## Computed mean nearest-neighbour distance and formation energy for a set of crystals of space group C2/m

Below we give the mean nearest-neighbour distance and formation energy for 9 crystals of space group C2/m, as calculated with PBE in VASP 6.6.1. The mean atomic mass does not come from the calculations but follows directly from the formula.

| crystal | mean atomic mass (u) | mean nearest-neighbour distance (Å) | formation energy (eV/atom) |
|---|---|---|---|
| Cu2P2O7 | 27 | 1.6115 | -1.594 |
| HfIrMo2O8 | 58 | 2.0076 | -1.965 |
| HfTi3S2O6 | 40 | 2.0420 | -2.493 |
| InAlN2 | 42 | 2.1021 | -0.246 |
| ZrTi2MoSi4 | 49 | 2.5308 | -0.531 |
| Zr3Hf2S10 | 63 | 2.5671 | -1.266 |
| VWSi4 | 58 | 2.5766 | -0.388 |
| Mg5Al2 | 25 | 2.8843 | 0.010 |
| CaLa5 | 122 | 3.7027 | 0.029 |

Of all entries, CaLa5 shows the largest mean nearest-neighbour distance, at 3.7027 Å, while Cu2P2O7 shows the smallest mean nearest-neighbour distance, at 1.6115 Å. A larger mean nearest-neighbour distance mostly goes with a higher formation energy in this set.

The trend does not hold for HfTi3S2O6 and Cu2P2O7. Although the mean nearest-neighbour distance of HfTi3S2O6 is larger (2.0420 Å against 1.6115 Å), its formation energy is lower (-2.493 eV/atom against -1.594 eV/atom). Another exception involves InAlN2 and Zr3Hf2S10. Here Zr3Hf2S10 shows the larger mean nearest-neighbour distance, 2.5671 Å against 2.1021 Å, and nevertheless a lower formation energy, -1.266 eV/atom against -0.246 eV/atom for InAlN2.